**Calculated maximum zone-centre phonon frequency without LO shift and elastic constant C11 of crystals that contain yttrium**

Using SevenNet-0 as implemented in SevenNet, we obtain the maximum zone-centre phonon frequency without LO shift and elastic constant C11 of 11 crystals that contain yttrium, shown in the table.

```
crystal   structure  max. phonon at Γ, no LO shift (cm⁻¹)  C11 (GPa)
LuYSn6       P4/mmm                                    77         59
YScTe2         R-3m                                   201         92
YP        rock salt                                   230        179
SmYO2F2         R3m                                   444        200
SmY2ClO4     P4/mmm                                   524        156
YInO3           R32                                   558        237
YPt6B2       P6/mmm                                   582        249
LaYCr2O6     P4/mmm                                   696        322
LaYGa2O6     P4/mmm                                   715        287
YAlO3          P3m1                                   777        219
YScAl2O6      P-3m1                                   807        260
```

The elastic constant C11 mostly increases along with the maximum zone-centre phonon frequency without LO shift: a higher maximum zone-centre phonon frequency without LO shift usually comes with a higher elastic constant C11. The tendency does not hold for YAlO3 and YPt6B2. With a maximum zone-centre phonon frequency without LO shift of 777 cm⁻¹, YAlO3 exceeds YPt6B2 (582 cm⁻¹) in this respect, but its elastic constant C11 of 219 GPa is lower than that of YPt6B2, which is 249 GPa. YScAl2O6 and LaYCr2O6 form a further counterexample. Although YScAl2O6 has the higher maximum zone-centre phonon frequency without LO shift (807 cm⁻¹ versus 696 cm⁻¹), it has a lower elastic constant C11, with 260 GPa against 322 GPa for LaYCr2O6. Averaged over the 7 crystals that contain oxygen, the maximum zone-centre phonon frequency without LO shift is 646 cm⁻¹, compared with 272 cm⁻¹ for the rest.